### Calculated maximum gap near the Fermi level, distance to the site's neighbours and maximum atomic spin moment of point defects in crystals that contain titanium

Listed are 11 point defects in crystals that contain titanium with their maximum gap near the Fermi level, distance to the site's neighbours and maximum atomic spin moment, as calculated by PBE in the unnamed plane-wave code.

| crystal | crystal structure | defect | max. gap near the Fermi level (eV) | mean distance to neighbours (Å) | max. spin moment of an atom (μB) |
|---|---|---|---|---|---|
| HfTiO4 | Cm | Nb-doped, cell of 48 atoms | 3.02 | 2.0419 | 0.14 |
| TiZnO3 | Pna2_1 | Al-doped, cell of 40 atoms | 2.77 | 1.9527 | 0.14 |
| TiO2 | Pnnm | 12.5% H, −1.5% biaxial strain in the (100) plane | 2.04 | 2.1379 | 0.27 |
| NaTi2BiO6 | C2/m | N-doped, cell of 30 atoms | 2.10 | 2.0006 | 0.27 |
| TiSi2O6 | C2 | P-doped, cell of 36 atoms | 1.36 | 2.3133 | 0.33 |
| Ti3Sn3N8 | P-6 | 6.25% C | 0.75 | 2.0132 | 0.34 |
| PbTiO3 | Cmm2 | N-doped, −2.4% biaxial strain in the (110) plane, cell of 40 atoms | 1.25 | 2.0155 | 0.49 |
| TiCl3 | – | Sn-doped, sheet, cell of 32 atoms | 1.18 | 2.7617 | 0.76 |
| Li2TiCoO4 | C2/m | 25% Ni | 0.23 | 2.1179 | 2.28 |
| TiCoO3 | R-3 | Sn-doped, cell of 40 atoms | 0.31 | 2.0934 | 2.46 |
| BaSrTi2O6 | P4mm | Fe-doped, cell of 30 atoms | 0.53 | 1.9693 | 2.89 |

A larger maximum atomic spin moment mostly goes with a smaller maximum gap near the Fermi level. The tendency does not hold for Fe-doped BaSrTi2O6 compared with Li2TiCoO4 with 25% Ni. With maximum atomic spin moment values of 2.89 μB and 2.28 μB, their maximum gaps near the Fermi level are 0.53 eV and 0.23 eV, so the maximum gap near the Fermi level of Fe-doped BaSrTi2O6 is larger.